### Computed ionisation energy, surface energy and minimum direct gap for films that contain arsenic

This entry collects 10 films that contain arsenic. For each one I list the ionisation energy, surface energy and minimum direct gap, calculated in VASP 6.6.1 at the PBEsol level.

```
crystal              crystal structure    film  ionisation energy (eV)  surface energy (J/m²)  minimum direct gap (eV)
InAs(110)                  zinc blende  15.1 Å                   4.849                  0.551                      0.5
Ba2CdAs2(100)                   Cmc2_1   4.6 Å                   2.609                  0.604                      1.0
In2AsP(110)                      I-42d   8.4 Å                   5.077                  0.599                      1.1
Al2Ga3Sb2As3(11-20)                R3m   8.3 Å                   4.910                  0.596                      1.1
AlGaAsP(010)                    Pmc2_1   6.8 Å                   5.175                  0.604                      1.3
Al2In3As2P3(11-20)                 R3m   8.2 Å                   5.322                  0.632                      1.5
AlIn4As2P3(010)                     Cm   4.2 Å                   5.395                  0.558                      1.7
GaIn4As3P2(11-20)                  R3m   4.2 Å                   5.269                  0.460                      1.8
Ga2InAsP2(010)                      Cm   4.0 Å                   5.390                  0.589                      1.8
Al2InAs2P(010)                      Cm   4.1 Å                   5.578                  0.627                      1.9
```

The minimum direct gap runs from 0.5 eV for InAs(110) up to 1.9 eV for Al2InAs2P(010). As a rough rule, a larger minimum direct gap comes with a higher ionisation energy in these crystals. I note GaIn4As3P2(11-20) as an exception. Against AlIn4As2P3(010), it has the larger minimum direct gap (1.8 eV against 1.7 eV), while its ionisation energy is lower (5.269 eV against 5.395 eV). The 7 crystals that contain phosphorus have a mean minimum direct gap of 1.6 eV, the others one of 0.9 eV.